Calculated minimum direct gaps are given for 14 crystals of three elements. The calculations were done with PBE in GPAW. A separate method, PBEsol, was used earlier to relax the structures. The column of mean atomic mass comes from the formula, not from the calculations.

```
crystal    structure  mean atomic mass (u)  minimum direct gap (eV)
HfSi3O8         C2/m                    33                    3.514
ZrTiO4         I-4m2                    34                    2.445
Al2GaP3        I-4m2                    36                    1.880
ZnGeN2        P2_1/c                    42                    1.698
In2BN3        Cmc2_1                    47                    1.261
K5CuSe3        P-62m                    55                    0.672
BiFeO3           R3c                    63                    0.924
HfSn3O6       P4/mmm                    63                    1.830
MgSiSb2       Pna2_1                    74                    1.002
InBiO3           R-3                    74                    1.653
Zn2AsI          P3m1                    83                    0.347
Ga3In5Se8         C2                    88                    0.671
CsPbI3        P4/mbm                   144                    1.350
Au4AsF         P-43m                   147                    0.295
```

- The mean atomic mass and the minimum direct gap tend to move in opposite directions. A higher mean atomic mass is mostly found with a smaller minimum direct gap.
- CsPbI3 is an exception. Its mean atomic mass is higher than that of K5CuSe3 (144 u against 55 u). Yet its minimum direct gap, 1.350 eV, is larger than that of K5CuSe3, 0.672 eV.
- HfSn3O6 and In2BN3 form a further exception. Mean atomic mass: 63 u for HfSn3O6, 47 u for In2BN3. So the higher mean atomic mass belongs to HfSn3O6. Minimum direct gap: 1.830 eV for HfSn3O6, 1.261 eV for In2BN3. Against the tendency, the minimum direct gap of HfSn3O6 is larger.
- The minimum direct gap ranges from 0.295 eV for Au4AsF to 3.514 eV for HfSi3O8.
- Averaged over the 5 crystals that contain oxygen, the minimum direct gap is 2.073 eV. Averaged over the others, it is 1.020 eV.